Below are mean nearest-neighbour distance and effective electron mass for 12 crystals that contain silver. The values come from r2SCAN calculations run in VASP.

| crystal | structure | mean nearest-neighbour distance (Å) | electron mass (mₑ) |
|---|---|---|---|
| AlGaAg2Te4 | Pc | 2.67 | 0.11 |
| Na5Ag3Se4 | P-43m | 2.82 | 0.14 |
| Al3InAg4Se8 | C2 | 2.47 | 0.15 |
| CdAg2I4 | I-42m | 2.83 | 0.28 |
| GaInAg2O4 | P2/m | 2.05 | 0.32 |
| KScAg4O4 | I-4m2 | 2.09 | 0.39 |
| CsAgO | I4/mmm | 2.36 | 0.43 |
| Ag3SeNO3 | R3c | 1.87 | 0.47 |
| Ag2SO4 | Fddd | 1.73 | 0.47 |
| Ag3AsS3 | R3c | 2.35 | 0.47 |
| AgBO2 | I-42d | 1.73 | 0.48 |
| Ag4WMoO8 | F-43m | 1.98 | 0.71 |

Of all entries, Ag4WMoO8 shows the largest effective electron mass (0.71 mₑ) and AlGaAg2Te4 the smallest (0.11 mₑ). The table shows a tendency: a larger mean nearest-neighbour distance goes mostly with a smaller effective electron mass. Against the trend, Ag4WMoO8 has a larger mean nearest-neighbour distance than Ag2SO4, 1.98 Å against 1.73 Å, and an effective electron mass that is larger, 0.71 mₑ against 0.47 mₑ.